### Calculated values of density and volume per atom across crystals of space group P4/mmm

Using the unnamed code at the PBEsol level, we calculated the density and volume per atom of 10 crystals of space group P4/mmm. The results are tabulated below. The calculations do not produce the mean atomic mass, which is determined by the formula of each crystal.

| crystal | mean atomic mass (u) | density (g/cm³) | volume per atom (Å³) |
|---|---|---|---|
| LiCdPt6 | 161.2 | 17.99 | 14.9 |
| ZrVGe2 | 71.9 | 6.73 | 17.7 |
| ZrZn2Ge | 73.7 | 7.62 | 16.1 |
| LiMg | 15.6 | 1.30 | 19.9 |
| Al2Os6C | 134.2 | 16.66 | 13.4 |
| Ru2SnPbO6 | 62.4 | 8.59 | 12.1 |
| NiPt3Si4Ge4 | 87.2 | 8.91 | 16.2 |
| Ba2LaTaO6 | 69.1 | 7.02 | 16.3 |
| In2Cu | 97.7 | 7.83 | 20.7 |
| Cs2InPBr6 | 89.1 | 4.52 | 32.8 |

Sorting the table by density shows the volume per atom generally decreasing, with some exceptions. LiCdPt6 and Ru2SnPbO6 go against this tendency. LiCdPt6 has the higher density (17.99 g/cm³ against 8.59 g/cm³), yet its volume per atom is larger (14.9 Å³ against 12.1 Å³). Although the atoms of LiCdPt6 take up more room than those of Ru2SnPbO6, LiCdPt6 has the higher density, because its mean atomic mass of 161.2 u exceeds the 62.4 u of Ru2SnPbO6. In2Cu and ZrVGe2 provide a further counter-example. The density is higher for In2Cu than for ZrVGe2, at 7.83 g/cm³ and 6.73 g/cm³ respectively, whereas the volume per atom of In2Cu (20.7 Å³) is larger than that of ZrVGe2 (17.7 Å³). Density is the mean atomic mass divided by the volume per atom, so In2Cu can be denser than ZrVGe2 despite its larger volume per atom. Its atoms average 97.7 u, compared with 71.9 u for ZrVGe2. LiCdPt6 tops the table for density with 17.99 g/cm³, while LiMg comes last with 1.30 g/cm³.